I calculated the lattice parameter c and elastic constant C44 of 7 crystals of space group P-3m1 that contain arsenic with PBEsol in Quantum ESPRESSO 7.5 and list the results in the table below.

\begin{tabular}{lrr}
\hline
crystal & c (Å) & C44 (GPa) \\
\hline
BaPb2As2 & 6.850 & 18 \\
BaMg2As2 & 7.665 & 40 \\
SrCd2As2 & 7.342 & 26 \\
AlIn2As3 & 9.540 & 38 \\
SrZn2As2 & 7.179 & 23 \\
SrCa2As2 & 7.492 & 32 \\
CaCd2As2 & 7.083 & 28 \\
\hline
\end{tabular}

In terms of elastic constant C44, BaMg2As2 (40 GPa) and BaPb2As2 (18 GPa) mark the two ends of the set. As a rule, though not without exceptions, the crystals with a higher elastic constant C44 are also those whose lattice parameter c is larger. Compare BaMg2As2 and AlIn2As3. The elastic constant C44 of BaMg2As2 is higher (40 GPa against 38 GPa), but its lattice parameter c is smaller (7.665 Å against 9.540 Å), contrary to the tendency.